**Work function, surface energy and density of states near the Fermi level of films that contain ruthenium**

For 12 films that contain ruthenium, the work function, surface energy and density of states near the Fermi level were calculated with PBEsol using CP2K 2026.2, and the results are collected in the table below.

| crystal | crystal structure | film | work function (eV) | surface energy (J/m²) | DOS within 0.2 eV of the Fermi level (states/eV per atom) |
|---|---|---|---|---|---|
| PtRu2(110) | C2/m | 10.4 Å | 4.82 | 3.30 | 1.358 |
| TaVRu2(110) | P4/mmm | 10.3 Å | 4.83 | 2.93 | 1.061 |
| Al3CoRhRu(010) | Amm2 | 6.2 Å | 4.99 | 2.50 | 0.803 |
| TaAlRu2(110) | Heusler | 6.5 Å | 4.84 | 2.98 | 0.750 |
| ZrRuAs(10-10) | P-62m | 11.3 Å | 3.76 | 2.28 | 0.721 |
| TiAlRu2(110) | Heusler | 6.4 Å | 4.83 | 2.63 | 0.654 |
| RuO2(100) | P4_2/mnm | 8.9 Å | 5.82 | 1.70 | 0.575 |
| Al2NiRu(110) | P4/mmm | 8.4 Å | 5.04 | 2.21 | 0.546 |
| CoRuSiGe(100) | P2_1 | 9.2 Å | 4.34 | 2.19 | 0.524 |
| NiRuSi4(101) | P4/mmm | 9.5 Å | 5.17 | 1.42 | 0.522 |
| Al4NiRu(11-20) | R-3m | 6.1 Å | 4.38 | 1.60 | 0.521 |
| IrRuSi4(11-20) | R-3m | 7.6 Å | 4.98 | 1.59 | 0.475 |

Taken as a whole, the table suggests that a higher density of states near the Fermi level usually accompanies a higher surface energy. An exception is TaAlRu2(110) compared with TaVRu2(110): although the surface energy of TaAlRu2(110) is higher (2.98 J/m² against 2.93 J/m²), its density of states near the Fermi level is lower (0.750 states/eV per atom against 1.061 states/eV per atom). The highest density of states near the Fermi level in the table belongs to PtRu2(110) (1.358 states/eV per atom). The lowest density of states near the Fermi level belongs to IrRuSi4(11-20) (0.475 states/eV per atom).